Distance to the site's neighbours and change in volume per atom of phosphorus-doped crystals

The following table contains calculated values of the distance to the site's neighbours and change in volume per atom for 7 phosphorus-doped crystals. The calculations were carried out in CP2K 2026.2 with LDA.

```
crystal    crystal structure                     defect  mean distance to neighbours (Å)  change in volume (%)
Ge                   diamond  P-doped, cell of 32 atoms                           2.3959                 -0.12
MoS2                P6_3/mmc  P-doped, cell of 24 atoms                           2.3978                 -1.03
ZrSnSe3S                P3m1  P-doped, cell of 24 atoms                           2.5550                 -2.05
As2Te3                  C2/m  P-doped, cell of 30 atoms                           2.7612                 -2.22
Sb2Te2Se                R-3m  P-doped, cell of 35 atoms                           2.6184                 -1.48
Zr2SeS3                 P3m1  P-doped, cell of 24 atoms                           2.4870                  1.41
Bi2Sb4Te9                 Cm  P-doped, cell of 30 atoms                           2.9409                 -2.26
```

For most entries, a larger distance to the site's neighbours is accompanied by a smaller change in volume per atom. This does not hold for P-doped Sb2Te2Se and P-doped ZrSnSe3S. The distance to the site's neighbours of P-doped Sb2Te2Se is larger (2.6184 Å against 2.5550 Å), but its change in volume per atom is larger (-1.48 % against -2.05 %). For the 3 crystals that contain tellurium, the mean change in volume per atom is -1.99 %. For the remaining crystals it is -0.45 %.